### Substitution energy and distance to the site's neighbours of point defects in crystals that contain aluminium

Calculated values of substitution energy and distance to the site's neighbours for 13 point defects in crystals that contain aluminium follow. Method: MACE-MPA-0, program: MACE.

```json
[
  {"crystal": "Al2Cu", "crystal structure": "I4/mcm", "defect": "Fe-doped, cell of 24 atoms", "substitution energy (eV)": -0.6, "mean distance to neighbours (Å)": 2.485},
  {"crystal": "Al2AsP", "crystal structure": "P-4m2", "defect": "Ge-doped, cell of 32 atoms", "substitution energy (eV)": 1.3, "mean distance to neighbours (Å)": 2.438},
  {"crystal": "TiTaAl12Mo2", "crystal structure": "I4/mmm", "defect": "Ge-doped, cell of 32 atoms", "substitution energy (eV)": 0.9, "mean distance to neighbours (Å)": 2.762},
  {"crystal": "AlInIr6", "crystal structure": "P4/mmm", "defect": "Pd-doped, cell of 32 atoms", "substitution energy (eV)": -0.7, "mean distance to neighbours (Å)": 2.836},
  {"crystal": "AlGa2InO6", "crystal structure": "R3", "defect": "Zn-doped, cell of 40 atoms", "substitution energy (eV)": 1.1, "mean distance to neighbours (Å)": 2.184},
  {"crystal": "ScAlGa4N6", "crystal structure": "Cm", "defect": "P-doped, cell of 36 atoms", "substitution energy (eV)": 3.6, "mean distance to neighbours (Å)": 2.290},
  {"crystal": "Sc4AlN5", "crystal structure": "I4/m", "defect": "S-doped, cell of 30 atoms", "substitution energy (eV)": 1.0, "mean distance to neighbours (Å)": 2.419},
  {"crystal": "Al3GaIn2N6", "crystal structure": "P3m1", "defect": "C-doped, cell of 36 atoms", "substitution energy (eV)": 3.6, "mean distance to neighbours (Å)": 1.986},
  {"crystal": "Al10CoMo", "crystal structure": "R-3", "defect": "Pt-doped, cell of 48 atoms", "substitution energy (eV)": -1.0, "mean distance to neighbours (Å)": 2.791},
  {"crystal": "AlAs", "crystal structure": "zinc blende", "defect": "Li-doped, cell of 32 atoms", "substitution energy (eV)": 1.2, "mean distance to neighbours (Å)": 2.487},
  {"crystal": "Nb2AlC", "crystal structure": "P6_3/mmc", "defect": "Cd-doped, −0.75% biaxial strain in the (0001) plane, cell of 32 atoms", "substitution energy (eV)": 1.3, "mean distance to neighbours (Å)": 3.011},
  {"crystal": "GaAlN2", "crystal structure": "P3m1", "defect": "Pb-doped, cell of 32 atoms", "substitution energy (eV)": 4.0, "mean distance to neighbours (Å)": 2.177},
  {"crystal": "ZnAl2O4", "crystal structure": "Cmcm", "defect": "Cu-doped, cell of 42 atoms", "substitution energy (eV)": 2.0, "mean distance to neighbours (Å)": 2.193}
]
```

Cd-doped Nb2AlC has the largest distance to the site's neighbours in the table, 3.011 Å, and C-doped Al3GaIn2N6 the smallest, 1.986 Å. Crystals with a higher substitution energy mostly have a smaller distance to the site's neighbours. Cd-doped Nb2AlC and Fe-doped Al2Cu go against this: Cd-doped Nb2AlC has the higher substitution energy (1.3 eV against -0.6 eV), yet its distance to the site's neighbours is larger, 3.011 Å against 2.485 Å.